# Calculated elastic constant C44 and elastic constant C11 of crystals that contain oxygen

All entries in the table come from PET-OMat-S calculations in UPET 0.3.1 and give the elastic constant C44 and elastic constant C11 of 13 crystals that contain oxygen.

| crystal | structure | C44 (GPa) | C11 (GPa) |
|---|---|---|---|
| La2MnAlO6 | P4/mmm | 102.13 | 289.1 |
| WSO6 | P4/mmm | 84.21 | 444.0 |
| ReWO6 | P4/mmm | 83.94 | 601.2 |
| La2VAlO6 | P4/mmm | 83.77 | 305.8 |
| ReO3 | ReO3 type | 65.61 | 591.0 |
| Li2VCo3O8 | R3m | 61.58 | 241.6 |
| Ba2Cu3As2O2 | I4/mmm | 44.45 | 126.5 |
| YbMnO2 | R-3m | 33.81 | 207.2 |
| Na2O | Pn-3m | 29.48 | 35.5 |
| WMoPb2O8 | I-4 | 21.24 | 100.1 |
| CdCo2O3 | P3m1 | 16.97 | 149.9 |
| MgZrCu2O4 | P-6m2 | 16.63 | 149.8 |
| Sr2LaFeO6 | R-3 | 8.57 | 154.6 |

La2MnAlO6 has the highest elastic constant C44 (102.13 GPa) and Sr2LaFeO6 the lowest elastic constant C44 (8.57 GPa). Crystals with a higher elastic constant C11 tend to have a higher elastic constant C44 as well. Sr2LaFeO6 runs against this trend: its elastic constant C11 is higher than that of Na2O (154.6 GPa against 35.5 GPa), yet its elastic constant C44 is lower (8.57 GPa against 29.48 GPa). ReO3 and La2MnAlO6 likewise deviate from the trend. With 591.0 GPa, the elastic constant C11 of ReO3 is higher than the 289.1 GPa of La2MnAlO6, but the elastic constant C44 of ReO3 is lower: 65.61 GPa against 102.13 GPa.